The data set covers 13 oxygen vacancies. For each of them the defect formation energy and maximum shift of a host atom were calculated in SevenNet with SevenNet-l3i5, and the results are listed in the table.

```
crystal     crystal structure                                               defect  defect formation energy (eV)  max. shift of a host atom (Å)
MgZnO2                   P3m1            O vacancy (site 1 of 6), cell of 47 atoms                          6.68                           0.04
Zr2HfTiO8               P-42m            O vacancy (4-fold site), cell of 23 atoms                          5.77                           0.14
Y2TaNbO8                   C2            O vacancy (site 1 of 4), cell of 23 atoms                          6.12                           0.17
BaSr2Ti3O9              P-3m1            O vacancy (site 2 of 2), cell of 29 atoms                          4.91                           0.19
MgZn4O5                   R3m            O vacancy (site 3 of 5), cell of 29 atoms                          4.51                           0.20
K2TaNbO6                 P4mm           O vacancy (next to 1 Ta), cell of 29 atoms                          5.25                           0.24
YAlO3                     R32   O vacancy (next to 2 Al and 2 Y), cell of 39 atoms                          6.66                           0.25
ZrHfGe2O8                 I-4            O vacancy (site 2 of 2), cell of 23 atoms                          3.78                           0.31
HfGeO4                 I4_1/a                          O vacancy, cell of 23 atoms                          3.92                           0.35
SnO                         –                   O vacancy, sheet, cell of 35 atoms                          3.92                           0.40
SiGeSn2O8                Cmm2            O vacancy (site 3 of 4), cell of 23 atoms                          4.01                           0.66
GeSnO4                 I4_1md  O vacancy (next to 1 Ge and 2 Sn), cell of 35 atoms                          3.92                           0.67
SiGe2SnO8                Cmmm  O vacancy (next to 2 Ge and 1 Sn), cell of 23 atoms                          3.63                           0.77
```

Of all entries, the O vacancy in SiGe2SnO8 has the largest maximum shift of a host atom, at 0.77 Å, while the O vacancy in MgZnO2 has the smallest maximum shift of a host atom, at 0.04 Å. Across the table, crystals with a larger maximum shift of a host atom tend to have a lower defect formation energy, although the trend is not strict. One departure from this trend is the O vacancy in YAlO3: its maximum shift of a host atom of 0.25 Å is larger than that of the O vacancy in BaSr2Ti3O9 (0.19 Å), yet its defect formation energy, 6.66 eV, is higher than the 4.91 eV of the O vacancy in BaSr2Ti3O9. Taken together, the 4 crystals in the table that contain tin reach a mean maximum shift of a host atom of 0.62 Å, while the others average 0.21 Å.

The defects considered here are neutral, with energies given for atoms exchanged with the pure elements.